## Volume per atom and density of states near the Fermi level calculated for crystals of space group P6_3/mmc

The table below lists the volume per atom and density of states near the Fermi level of 8 crystals of space group P6_3/mmc, all calculated with revPBE in SIESTA 5.4.2.

| crystal | volume per atom (Å³) | DOS within 0.2 eV of the Fermi level (states/eV per atom) |
|---|---|---|
| HfC | 15.1 | 0.1 |
| InCu2 | 16.2 | 0.2 |
| LiZn3 | 14.2 | 0.2 |
| InAg2 | 20.7 | 0.3 |
| InAu2 | 20.4 | 0.3 |
| Al | 16.4 | 0.4 |
| TaC | 13.3 | 0.4 |
| Pd2Ge | 15.8 | 0.6 |

The density of states near the Fermi level and the volume per atom do not appear to be related in any clear way for these crystals. The volume per atom spans a range from 13.3 Å³ for TaC up to 20.7 Å³ for InAg2. It is useful to split the table. The 3 crystals that contain indium average 19.1 Å³ in volume per atom, while the others average 15.0 Å³.